**Point defects in crystals that contain selenium, with substitution energy, distance to the site's neighbours and change in volume per atom**

We calculated the substitution energy, distance to the site's neighbours and change in volume per atom of 7 point defects in crystals that contain selenium with r2SCAN+D3(BJ), using the unnamed code. The table collects the results.

```
crystal     crystal structure                      defect  substitution energy (eV)  mean distance to neighbours (Å)  change in volume (%)
ZrSn3Se8                 P2/m  Al-doped, cell of 36 atoms                     -0.37                            2.598                  -2.4
SnSe2               CdI2 type  Ca-doped, cell of 27 atoms                     -0.94                            2.862                  -1.7
WSe2                 P6_3/mmc   C-doped, cell of 24 atoms                      3.11                            2.021                  -0.8
TiMoSe2S2                P3m1   P-doped, cell of 24 atoms                      2.39                            2.392                  -0.8
AlSe                   P6_3mc  As-doped, cell of 48 atoms                      1.99                            2.391                  -0.4
Ga3InTeSe3               P3m1  Bi-doped, cell of 32 atoms                      1.51                            2.728                  -0.1
Ga8Se5S3                 P3m1  Ge-doped, cell of 48 atoms                      2.08                            2.470                   0.4
```

The substitution energy ranges from -0.94 eV for Ca-doped SnSe2 up to 3.11 eV for C-doped WSe2. Crystals with a larger distance to the site's neighbours mostly have a lower substitution energy. Compare P-doped TiMoSe2S2 and As-doped AlSe. The distance to the site's neighbours of P-doped TiMoSe2S2 is larger, 2.392 Å against 2.391 Å, but its substitution energy is higher: 2.39 eV against 1.99 eV. All defects here are neutral. Their energies assume atoms are exchanged with the pure elements.